Here are lattice parameter c, volume per atom and maximum atomic spin moment for 14 crystals of space group P4_322. Every value was calculated with PBE+U, using VASP.

```
crystal,c (Å),volume per atom (Å³),max. spin moment of an atom (μB)
NaVCuO4,7.95,11.23,0.6
MgZnCrO4,8.48,10.93,2.1
ZnCrCdO4,8.49,11.96,2.2
ZnCrRhO4,8.56,11.11,2.9
LiNbNiO4,8.59,11.23,1.8
NaMnRuO4,8.60,12.24,4.4
LiFeWO4,8.61,11.87,3.7
VZnCdO4,8.63,12.14,1.0
NaMnIrO4,8.63,12.38,4.4
LiVSbO4,8.63,13.10,1.0
NaNbCoO4,8.64,12.55,2.7
LiTaVO4,8.73,11.81,2.6
NaNbMnO4,8.75,13.17,4.6
VTlSbO4,9.71,16.35,0.0
```

VTlSbO4 has the largest volume per atom here (16.35 Å³), and MgZnCrO4 the smallest (10.93 Å³). In general, a larger volume per atom comes with a larger lattice parameter c in this table. Against the tendency, NaMnRuO4 and LiTaVO4 stand the other way round in lattice parameter c: NaMnRuO4 has the larger volume per atom (12.24 Å³ vs. 11.81 Å³), but a lattice parameter c of 8.60 Å, which is smaller than 8.73 Å. Splitting the table, the 3 crystals that contain chromium average 11.33 Å³ in volume per atom, and the others 12.55 Å³. Whether every crystal here can be made is not something these calculations show. Some are known only on paper.